### Volume per atom and density computed for a set of crystals that contain boron

The volume per atom and density given here for 11 crystals that contain boron are results of PBE+D3(BJ) calculations run in VASP. The mean atomic mass follows from the chemical formula alone. These results do not establish that every crystal listed can be synthesised. Some of the crystals are known only from calculations.

```
crystal     structure  mean atomic mass (u)  volume per atom (Å³)  density (g/cm³)
InBBiN             Cm                    87                 18.94              7.6
InBSbN             Cm                    65                 18.17              6.0
AlB3P4           Pmm2                    23                 16.95              2.2
AlGa2B3As6       P3m1                    54                 16.25              5.5
AlBP2           P-4m2                    25                 15.55              2.7
B2AsN            Amm2                    28                 12.70              3.6
BPO4             I222                    18                 11.69              2.5
ScB3As2N6        P3m1                    26                 11.26              3.8
BP            WC type                    21                 10.02              3.5
Al3B5N8            Pm                    15                  9.71              2.6
AlB7N8           Amm2                    13                  9.57              2.3
```

Of all entries, InBBiN has the largest volume per atom (18.94 Å³) and AlB7N8 the smallest volume per atom (9.57 Å³). The volume per atom and the mean atomic mass tend to rise together across the table. AlB3P4 has a larger volume per atom than B2AsN, 16.95 Å³ against 12.70 Å³. Its mean atomic mass is nevertheless lower, 23 u against 28 u.